Using UPET at the PET-OMAD-S level, we obtain the bulk modulus and minimum optical phonon frequency of 9 crystals of space group P312, listed in the table.

```
crystal    bulk modulus (GPa)  min. optical phonon at Γ (cm⁻¹)
ZrHfMo4N6                 307                            121.8
Ta6CN2                    264                            103.1
V6PN2                     222                            138.9
TaAl7Rh3W                 159                             76.9
NbAl7Rh3W                 153                             77.4
TiAl7Rh3W                 144                             72.4
Al10WMo                   133                            127.1
LiPtClO6                   81                            104.8
LiPdClO6                   76                            111.1
```

The largest value of the minimum optical phonon frequency belongs to V6PN2 (138.9 cm⁻¹) and the smallest to TiAl7Rh3W (72.4 cm⁻¹). In this table the minimum optical phonon frequency and the bulk modulus show no clear relation. Averaging over the 3 crystals that contain rhodium, we obtain a minimum optical phonon frequency of 75.6 cm⁻¹. The remaining crystals average 117.8 cm⁻¹. Ta6CN2 and LiPtClO6 have nearly the same minimum optical phonon frequency (103.1 cm⁻¹ and 104.8 cm⁻¹), but clearly different values of the bulk modulus (264 GPa and 81 GPa).

The protocol does not test whether every crystal here can be made. Some are known only from calculations.